## Crystals that contain selenium: band gap, volume per atom and density

The table lists band gap, volume per atom and density for 14 crystals that contain selenium. We compute every value with PBE, running GPAW.

```
crystal              band gap (eV)  volume per atom (Å³)  density (g/cm³)
Cs2GaBSe6 (P2_1)             1.677                33.287             4.09
SiSe2 (P6_222)               0.787                32.630             3.16
CsW2Se6 (Fd-3m)              0.000                32.459             5.54
K2CdSiSe4 (I-4)              1.970                31.094             3.57
CdSn2Te2Se (P2_1/m)          0.000                29.613             6.39
Si2SnSe6 (C2)                0.783                28.851             4.15
Zn4Te3Se (R3m)               0.638                27.801             5.40
ZrAu2PbSe4 (Imm2)            0.000                27.112             7.72
LaCeTa2Se2 (P4mm)            0.000                26.076             8.48
ScGeSbSe4 (I-4m2)            0.000                25.338             5.20
Li4Ge2Se5S (P1)              1.645                23.733             3.50
Zr3HfSe8 (Pmmm)              0.000                23.591             6.36
AlGaSe3 (R32)                0.000                21.713             5.10
MgCdSe2O8 (C2/m)             2.310                13.913             4.20
```

Band gap and density tend to pull in opposite directions here: a larger band gap usually comes with a lower density. One exception shows up with MgCdSe2O8 and SiSe2: MgCdSe2O8 has the larger band gap (2.310 eV against 0.787 eV), and still its density is higher, 4.20 g/cm³ against 3.16 g/cm³.